Listed below are the calculated electron affinity, ionisation energy and minimum direct gap of 17 films that contain sulfur. All values come from PBE+D3(BJ) calculations carried out in GPAW. Before these calculations, the structures were relaxed with PBE.

| crystal | crystal structure | film | electron affinity (eV) | ionisation energy (eV) | minimum direct gap (eV) |
|---|---|---|---|---|---|
| BaS(110) | rock salt | 13.7 Å | 1.986 | 3.851 | 1.987 |
| ZnBeTeS(11-20) | R3m | 3.9 Å | 2.601 | 5.872 | 3.399 |
| Be3Se2S(11-20) | – | 11 Å, S at the surface | 2.905 | 6.032 | 3.127 |
| Mg2SeS(11-20) | P3m1 | 8.3 Å | 3.456 | 6.392 | 2.959 |
| ZnS(11-20) | wurtzite | 5.8 Å | 3.522 | 6.283 | 2.760 |
| In4CdAs4S(11-20) | R3m | 4.3 Å | 3.657 | 5.187 | 1.530 |
| Zn4TeS3(10-10) | – | 13 Å, Te at the surface | 3.695 | 4.453 | 0.758 |
| Zn2SeS(11-20) | P3m1 | 7.9 Å | 3.706 | 6.029 | 2.322 |
| MgZn2SeS2(100) | I-4m2 | 8.0 Å | 3.728 | 6.036 | 2.308 |
| NaBiS2(010) | Fdd2 | 8.8 Å | 3.783 | 5.004 | 1.223 |
| Si2SO3(0001) | – | 7 Å, S at the surface | 3.884 | 6.820 | 2.935 |
| Mg2TeS(10-10) | – | 7 Å, S at the surface | 4.163 | 5.650 | 1.490 |
| Cd3TeSeS(11-20) | P3m1 | 8.8 Å | 4.215 | 5.614 | 1.399 |
| SiS2(110) | I-42d | 10.0 Å | 4.304 | 6.753 | 2.486 |
| CdS(110) | zinc blende | 8.4 Å | 4.376 | 6.020 | 1.643 |
| Cd3SeS2(11-20) | P3m1 | 8.5 Å | 4.379 | 5.909 | 1.530 |
| In2SeS(100) | Pmn2_1 | 8.2 Å | 4.394 | 5.702 | 1.307 |

The table shows a tendency for the ionisation energy to be higher in crystals whose minimum direct gap is larger. One exception concerns BaS(110) and In2SeS(100). The minimum direct gap is larger for BaS(110) (1.987 eV) than for In2SeS(100) (1.307 eV), while the ionisation energy of BaS(110), at 3.851 eV, is lower than that of In2SeS(100), at 5.702 eV. Similarly, ZnBeTeS(11-20) and MgZn2SeS2(100) do not conform. The minimum direct gap of ZnBeTeS(11-20), 3.399 eV, is larger than the 2.308 eV of MgZn2SeS2(100). Even so, the ionisation energy of ZnBeTeS(11-20) (5.872 eV) is lower than that of MgZn2SeS2(100) (6.036 eV). Among these crystals, the minimum direct gap of ZnBeTeS(11-20) is the largest, at 3.399 eV. That of Zn4TeS3(10-10) is the smallest, at 0.758 eV.